Table of electron affinity and band gap for films that contain chlorine

This section collects electron affinity and band gap for 8 films that contain chlorine. All values are my own PBE+D3(BJ) results from SIESTA 5.4.2.

```
crystal,crystal structure,film,electron affinity (eV),band gap (eV)
Ag2BrCl(11-20),R-3m,5.9 Å,4.53,0.9
CsGeBr2Cl(010),Cm,8.0 Å,3.23,2.7
KNa2Cl3(110),–,"8 Å, Na at the surface",2.34,3.5
RbLaCl4(11-20),R-3m,7.6 Å,2.80,3.8
K3BrCl2(001),Immm,13.8 Å,0.73,4.5
KCl(110),–,"8 Å, K at the surface",0.74,4.5
Rb2KCl3(110),–,"8 Å, Rb at the surface",0.32,4.7
LiCl(001),rock salt,10.1 Å,0.49,6.5
```

Where the band gap is larger, the electron affinity tends to be smaller. RbLaCl4(11-20) goes against this. Its band gap is larger than that of KNa2Cl3(110) (3.8 eV against 3.5 eV), yet its electron affinity is larger (2.80 eV against 2.34 eV).

Of all entries, Ag2BrCl(11-20) shows the largest electron affinity (4.53 eV) and Rb2KCl3(110) the smallest (0.32 eV). The 4 crystals that contain potassium have a mean electron affinity of 1.03 eV, against 2.76 eV for the others.